## Calculated shortest interatomic distances for crystals that contain phosphorus

The table lists the shortest interatomic distances of 9 crystals that contain phosphorus, calculated with PBE in the unnamed plane-wave code. The mean atomic mass is not a calculated result but follows from the formula.

\begin{tabular}{lrr}
\hline
crystal & mean atomic mass (u) & shortest distance (Å) \\
\hline
BP (zinc blende) & 20.89 & 1.969 \\
BaP3 (C2/m) & 57.56 & 2.201 \\
Si3P4 (I-43d) & 29.74 & 2.279 \\
AlP (P6\_422) & 28.98 & 2.409 \\
InP (wurtzite) & 72.90 & 2.578 \\
TiP (CsCl type) & 39.42 & 2.663 \\
InP (CsCl type) & 72.90 & 2.987 \\
SbP (CsCl type) & 76.37 & 2.994 \\
LaP (CsCl type) & 84.94 & 3.153 \\
\hline
\end{tabular}

The shortest interatomic distance ranges from 1.969 Å for BP to 3.153 Å for LaP. Where the shortest interatomic distance is larger, the mean atomic mass is usually higher too. AlP and BaP3 run against this tendency: AlP has the larger shortest interatomic distance (2.409 Å against 2.201 Å), yet its mean atomic mass is lower, 28.98 u against 57.56 u.